I calculated the minimum direct gap and lattice parameter a of 11 crystals of space group P3m1 that contain antimony with LDA in GPAW 26.7.0, and the table below lists the results. The mean atomic mass is determined by the formula and is not a computed result.

\begin{tabular}{lrrr}
\hline
crystal & mean atomic mass (u) & minimum direct gap (eV) & a (Å) \\
\hline
GaB2SbAs2 & 60.49 & 0.17 & 3.66 \\
AlGaSbAs & 73.35 & 0.33 & 4.12 \\
Al2GaSb2P & 66.36 & 0.18 & 4.15 \\
CuSbPCl & 62.93 & 0.78 & 3.69 \\
Al3SbP2 & 44.11 & 0.81 & 3.99 \\
AlGa3Sb4 & 90.40 & 0.16 & 4.27 \\
AlIn2Sb3 & 103.65 & 0.22 & 4.47 \\
Al2SbP & 51.67 & 0.34 & 4.06 \\
B3SbAs2 & 50.67 & 1.73 & 3.46 \\
Al6SbAs5 & 54.86 & 0.83 & 4.04 \\
InAlSb2 & 96.33 & 0.52 & 4.41 \\
\hline
\end{tabular}

As a rule, a higher mean atomic mass goes with a larger lattice parameter a in this table. Compare CuSbPCl with Al2SbP: the first has the higher mean atomic mass (62.93 u against 51.67 u) and still the smaller lattice parameter a (3.69 Å against 4.06 Å). AlIn2Sb3 has the largest lattice parameter a in the table, 4.47 Å, and B3SbAs2 the smallest, 3.46 Å. For the 8 entries that contain aluminium, the mean lattice parameter a comes to 4.19 Å, compared with 3.60 Å for all others.